We calculated the work function, surface energy, density of states near the Fermi level and band gap of 10 films that contain tin with PBE, using Quantum ESPRESSO, and collected the results in this table.

| crystal | crystal structure | film | work function (eV) | surface energy (J/m²) | DOS within 0.2 eV of the Fermi level (states/eV per atom) | band gap (eV) |
|---|---|---|---|---|---|---|
| Ni3Sn(0001) | P6_3/mmc | 4.3 Å | 4.657 | 1.3 | 1.46 | 0.000 |
| MnGeSn(100) | P4/nmm | 6.5 Å | 4.392 | 0.6 | 0.66 | 0.000 |
| Cd2Ni3Sn2(110) | C2/m | 11.6 Å | 4.323 | 1.0 | 0.66 | 0.000 |
| SnBi(100) | I-4m2 | 15.5 Å | 4.064 | 0.2 | 0.53 | 0.000 |
| CuAu3Sn4(100) | C2/m | 11.0 Å | 4.500 | 0.8 | 0.51 | 0.000 |
| AuPdSn2(10-10) | P-3m1 | 7.3 Å | 4.080 | 0.7 | 0.47 | 0.000 |
| AuPdSn8(010) | C222 | 11.7 Å | 4.007 | 0.3 | 0.45 | 0.000 |
| AuSn2(100) | Pbca | 3.5 Å | 4.370 | 0.4 | 0.45 | 0.000 |
| Cu3Sn(0001) | P6_3/mmc | 6.5 Å | 4.514 | 0.9 | 0.41 | 0.000 |
| Ga2Ni3Sn2(001) | C2/m | 14.7 Å | 4.240 | 0.8 | 0.40 | 0.000 |

The surface energy ranges from 0.2 J/m² for SnBi(100) up to 1.3 J/m² for Ni3Sn(0001). The surface energy and the work function mostly move together, so a higher surface energy usually means a larger work function. Compare Cd2Ni3Sn2(110) with CuAu3Sn4(100). Although the surface energy of Cd2Ni3Sn2(110) is higher (1.0 J/m² against 0.8 J/m²), its work function is smaller, at 4.323 eV against 4.500 eV.